**Table of surface energy, electron affinity, ionisation energy and minimum direct gap, films that contain oxygen**

Below are 8 films that contain oxygen. For each, surface energy, electron affinity, ionisation energy and minimum direct gap were calculated with PBE, using Quantum ESPRESSO 7.5.

```json
[
  {"crystal": "GeSnO4(100)", "crystal structure": "P-42_1m", "film": "7.0 Å", "surface energy (J/m²)": 0.85, "electron affinity (eV)": 6.3, "ionisation energy (eV)": 8.0, "minimum direct gap (eV)": 1.657},
  {"crystal": "ZnGeO3(11-20)", "crystal structure": "R3c", "film": "7.6 Å", "surface energy (J/m²)": 0.86, "electron affinity (eV)": 5.6, "ionisation energy (eV)": 7.2, "minimum direct gap (eV)": 1.635},
  {"crystal": "Zn3SO2(100)", "crystal structure": "Imm2", "film": "7.0 Å", "surface energy (J/m²)": 0.49, "electron affinity (eV)": 4.3, "ionisation energy (eV)": 6.1, "minimum direct gap (eV)": 1.809},
  {"crystal": "ZrGeO4(001)", "crystal structure": "I4_1/a", "film": "10.7 Å", "surface energy (J/m²)": 0.84, "electron affinity (eV)": 3.8, "ionisation energy (eV)": 7.5, "minimum direct gap (eV)": 3.694},
  {"crystal": "NaTaO3(100)", "crystal structure": "Cmcm", "film": "7.2 Å", "surface energy (J/m²)": 0.25, "electron affinity (eV)": 3.5, "ionisation energy (eV)": 7.4, "minimum direct gap (eV)": 3.965},
  {"crystal": "LiTaO3(11-20)", "crystal structure": "R-3", "film": "10.5 Å", "surface energy (J/m²)": 0.91, "electron affinity (eV)": 2.9, "ionisation energy (eV)": 7.0, "minimum direct gap (eV)": 4.160},
  {"crystal": "YClO(100)", "crystal structure": "P4/nmm", "film": "7.8 Å", "surface energy (J/m²)": 0.63, "electron affinity (eV)": 1.8, "ionisation energy (eV)": 6.2, "minimum direct gap (eV)": 4.727},
  {"crystal": "Y2O3(11-20)", "crystal structure": "P-3m1", "film": "7.3 Å", "surface energy (J/m²)": 1.34, "electron affinity (eV)": 1.7, "ionisation energy (eV)": 4.4, "minimum direct gap (eV)": 2.848}
]
```

The minimum direct gap is largest for YClO(100) (4.727 eV) and smallest for ZnGeO3(11-20) (1.635 eV). Crystals with a larger electron affinity mostly have a smaller minimum direct gap. NaTaO3(100) and Y2O3(11-20) break the trend. The electron affinity is larger for NaTaO3(100) (3.5 eV) than for Y2O3(11-20) (1.7 eV). The minimum direct gap is larger for NaTaO3(100) (3.965 eV) than for Y2O3(11-20) (2.848 eV). For the 3 crystals that contain germanium, the minimum direct gap averages 2.329 eV. For the remaining crystals it averages 3.502 eV.